The table lists the maximum atomic spin moment and maximum gap near the Fermi level of 6 calcium-doped crystals, calculated with HSE06 in the unnamed plane-wave code. Structural relaxation was done separately, with r2SCAN.

| crystal | crystal structure | defect | max. spin moment of an atom (μB) | max. gap near the Fermi level (eV) |
|---|---|---|---|---|
| YTaO4 | C2/c | Ca-doped, cell of 24 atoms | 0.281 | 5.16 |
| ScTaO4 | P2/c | Ca-doped, cell of 24 atoms | 0.331 | 5.00 |
| LaY3O6 | P3m1 | Ca-doped, cell of 40 atoms | 0.419 | 5.02 |
| ZrO2 | P2_1/c | Ca-doped, cell of 24 atoms | 0.695 | 3.35 |
| Sr2NiTeO6 | I4/m | Ca-doped, cell of 50 atoms | 1.730 | 3.71 |
| La2MgMnO6 | R-3 | Ca-doped, cell of 40 atoms | 2.717 | 3.71 |

In this set, the maximum gap near the Fermi level is largest for Ca-doped YTaO4 (5.16 eV) and smallest for Ca-doped ZrO2 (3.35 eV). Broadly, a larger maximum gap near the Fermi level goes with a smaller maximum atomic spin moment in this set. Compare Ca-doped La2MgMnO6 and Ca-doped ZrO2: Ca-doped La2MgMnO6 has the larger maximum gap near the Fermi level, 3.71 eV against 3.35 eV, yet its maximum atomic spin moment of 2.717 μB is larger than the 0.695 μB found for Ca-doped ZrO2.